### Properties of germanium vacancies: defect formation energy, maximum shift of a host atom and outward shift of the neighbours

For 9 germanium vacancies, the defect formation energy, maximum shift of a host atom and outward shift of the neighbours were computed with MACE-MPA-0 using MACE, and the results are given in the table.

```
crystal    crystal structure                                                                  defect  defect formation energy (eV)  max. shift of a host atom (Å)  mean outward shift of neighbours (Å)
Si3Ge3Sn2                 Pm                    Ge vacancy (next to 2 Ge and 2 Si), cell of 31 atoms                         0.833                          2.308                                 −0.64
Si2Ge                   P3m1                             Ge vacancy (next to 4 Si), cell of 35 atoms                         1.620                          2.299                                 −0.62
GeH                        –                                     Ge vacancy, sheet, cell of 35 atoms                         1.043                          2.227                                 −2.00
Si2Ge3Sn                P3m1                    Ge vacancy (next to 1 Si and 3 Sn), cell of 23 atoms                         0.695                          0.428                                 −0.37
SiGe                    C2/m                    Ge vacancy (next to 2 Ge and 2 Si), cell of 31 atoms                         2.361                          0.392                                 −0.28
SiGe5                 P6_3mc                              Ge vacancy (site 2 of 5), cell of 35 atoms                         2.091                          0.333                                 −0.32
Si9Ge                  I-4m2                                            Ge vacancy, cell of 49 atoms                         2.472                          0.327                                 −0.32
Ge                  P6_3/mmc  Ge vacancy, +1.2% biaxial strain in the (0001) plane, cell of 35 atoms                         2.092                          0.289                                 −0.28
GeC7                   P-43m                                            Ge vacancy, cell of 63 atoms                        −0.010                          0.104                                 −0.10
```

A larger outward shift of the neighbours tends to go with a smaller maximum shift of a host atom, although the relation is not strict. The tendency does not hold for the Ge vacancy in SiGe and the Ge vacancy in Si9Ge: the Ge vacancy in SiGe has the larger outward shift of the neighbours of the two, −0.28 Å against −0.32 Å, but its maximum shift of a host atom, 0.392 Å, is larger than that of the Ge vacancy in Si9Ge, 0.327 Å. Values of the outward shift of the neighbours extend from −0.10 Å in the case of the Ge vacancy in GeC7 to −2.00 Å in the case of the Ge vacancy in GeH. For the neutral defects listed, energies refer to exchange of atoms with the pure elements.